### Table of effective hole mass, density, lattice parameter c and lattice parameter b for crystals of space group C2/c that contain oxygen

The table lists the effective hole mass, density, lattice parameter c and lattice parameter b of 7 crystals of space group C2/c that contain oxygen. All values were calculated with PBE in CP2K 2026.2.

\begin{tabular}{lrrrr}
\hline
crystal & hole mass (mₑ) & density (g/cm³) & c (Å) & b (Å) \\
\hline
AlCuSi2O6 & 5.63 & 2.862 & 5.3158 & 11.21 \\
MgSiO3 & 3.70 & 2.961 & 5.3982 & 8.88 \\
ScCuSi2O6 & 3.04 & 3.007 & 5.0402 & 11.64 \\
BaCuAgO2 & 0.88 & 6.099 & 6.5815 & 8.36 \\
LaTaO4 & 2.08 & 7.540 & 5.1830 & 11.61 \\
AlCuW2O8 & 2.93 & 7.564 & 4.9354 & 11.37 \\
LuTaO4 & 1.87 & 9.622 & 5.0443 & 10.94 \\
\hline
\end{tabular}

Where the effective hole mass was larger, the density was mostly lower. AlCuW2O8 and BaCuAgO2 did not fit this. The effective hole mass of AlCuW2O8 was larger (2.93 mₑ against 0.88 mₑ), but its density, 7.564 g/cm³, was higher than the 6.099 g/cm³ of BaCuAgO2.